# A table of crystals that contain tin and their band gaps

We calculated the band gaps of 9 crystals that contain tin. The method was HSE06@PBE, and the program was GPAW 26.7.0. The results fill the table below. A separate method, PBEsol, was used earlier to relax the crystal structures. The mean atomic mass is bookkeeping. It follows from the formula of each crystal.

```
crystal	structure	mean atomic mass (u)	band gap (eV)
HfGeSn2N4	Cm	68	1.74
HfSnO3	I4/m	69	2.41
Tl2SnF6	P-3m1	71	5.23
RbLaSn2O6	I-42m	56	3.14
MgZnGeSnO6	R3	38	4.16
HfSi2GeSn2N8	Cm	47	2.20
MgSnO2	P2_1/m	44	2.60
ZrHf2SnO8	P1	58	5.24
Mg2Zn9SnO12	P31m	39	1.16
```

The band gap ranges from 1.16 eV for Mg2Zn9SnO12 up to 5.24 eV for ZrHf2SnO8. The band gap and the mean atomic mass vary here without a clear connection.